I calculated the volume per atom and formation energy of 13 crystals of three elements with PBE in CP2K and list the results in the table below. Note on the mass column: these values follow from the formulas and were not computed.

| crystal | volume per atom (Å³) | formation energy (eV/atom) | mean atomic mass (u) |
|---|---|---|---|
| Ta3RuC2 (P6_3/mmc) | 12.951 | −0.56 | 111.32 |
| Pt2NCl (P4_2) | 20.858 | 0.41 | 109.90 |
| Mn2WSn (Heusler) | 14.324 | 0.27 | 103.11 |
| ScZn2Au (Heusler) | 16.553 | −0.48 | 93.17 |
| SiGeSn (P3m1) | 26.739 | 0.14 | 73.14 |
| Ir3Ru2Si10 (I4/mmm) | 15.497 | −0.33 | 70.64 |
| ZrNiSi2 (Pmn2_1) | 14.501 | −0.64 | 51.52 |
| WMoO5 (Amm2) | 13.334 | −2.01 | 51.40 |
| Hf2Ti5N7 (C2/m) | 10.270 | −1.80 | 49.60 |
| Y3Ge6N11 (P4bm) | 14.021 | −0.49 | 42.83 |
| Ti3Nb2Al11 (P4mm) | 15.991 | −0.40 | 39.14 |
| SrTiO3 (R3m) | 12.376 | −3.14 | 36.70 |
| NaHF2 (R-3m) | 12.771 | −2.23 | 15.50 |

SiGeSn shows the largest volume per atom in the table, 26.739 Å³, while Hf2Ti5N7 shows the smallest, 10.270 Å³. A higher formation energy mostly goes along with a larger volume per atom in this set.

An exception: Mn2WSn has a higher formation energy than ScZn2Au (0.27 eV/atom against −0.48 eV/atom), yet its volume per atom of 14.324 Å³ is smaller than the 16.553 Å³ of ScZn2Au. Likewise, the formation energy of Hf2Ti5N7 (−1.80 eV/atom) is higher than that of NaHF2 (−2.23 eV/atom), while the volume per atom of Hf2Ti5N7 (10.270 Å³) is smaller than that of NaHF2 (12.771 Å³). Among the crystals, 3 contain silicon. Their mean volume per atom is 18.912 Å³, compared with 14.345 Å³ for the others.